This table covers 7 crystals that contain tantalum. The columns give transverse speed of sound, Young's modulus and volume per atom, calculated with PBEsol in VASP.

```
crystal	structure	transverse speed of sound (km/s)	Young's modulus (GPa)	volume per atom (Å³)
KTaSe3	cubic perovskite	2.4	89.6	25.7
TaCu2Ir	P4/mmm	2.0	159.6	13.8
Ba2TaGaO6	Fm-3m	3.4	231.2	13.0
KTaO3	cubic perovskite	4.3	319.5	12.7
Ta3NbB4	Pm-3m	3.8	424.7	11.9
TaMoN2	Pmm2	4.1	512.5	10.3
ZrTa3C4	Pmmm	4.2	540.5	11.3
```

A larger volume per atom mostly goes with a lower Young's modulus. Compare ZrTa3C4 and TaMoN2. For ZrTa3C4, the volume per atom is 11.3 Å³, for TaMoN2 it is 10.3 Å³. So the volume per atom of ZrTa3C4 is larger. But the Young's modulus of ZrTa3C4, 540.5 GPa, is higher than that of TaMoN2, 512.5 GPa.